### Data on cadmium-doped crystals: distance to the site's neighbours, density of states near the Fermi level, change in volume per atom and substitution energy

Listed here are 8 cadmium-doped crystals together with their distance to the site's neighbours, density of states near the Fermi level, change in volume per atom and substitution energy, which were computed with PBEsol using VASP.

```
crystal,crystal structure,defect,mean distance to neighbours (Å),DOS within 0.4 eV of the Fermi level (states/eV per atom),change in volume (%),substitution energy (eV)
NaSn5,P-42_1m,"Cd-doped, cell of 24 atoms",3.55,0.29,-0.1,1.072
YCu,CsCl type,"Cd-doped, cell of 32 atoms",3.07,0.72,1.5,-0.052
Ti3Sn,P6_3/mmc,"Cd-doped, cell of 24 atoms",2.91,1.20,-0.2,1.376
Li3Ga2Ag3,P-6m2,"Cd-doped, cell of 24 atoms",2.85,0.34,1.3,0.000
Al2CuAu,P2_1/m,"Cd-doped, cell of 32 atoms",2.83,0.23,0.6,1.162
Al3Cu2,I4/mmm,"Cd-doped, cell of 25 atoms",2.83,0.34,1.5,0.626
TiAl6Mo,C2/m,"Cd-doped, cell of 24 atoms",2.82,0.32,1.4,0.892
ZrAl2,P6_3/mmc,"Cd-doped, cell of 36 atoms",2.67,0.41,0.7,0.710
```

The distance to the site's neighbours is largest for Cd-doped NaSn5, at 3.55 Å, and smallest for Cd-doped ZrAl2, at 2.67 Å. No evident connection between the change in volume per atom and the distance to the site's neighbours emerges from these data. For the 4 crystals that contain aluminium, the mean distance to the site's neighbours comes to 2.79 Å, and for the others to 3.09 Å. The energies listed are for neutral defects, where atoms are exchanged with the pure elements.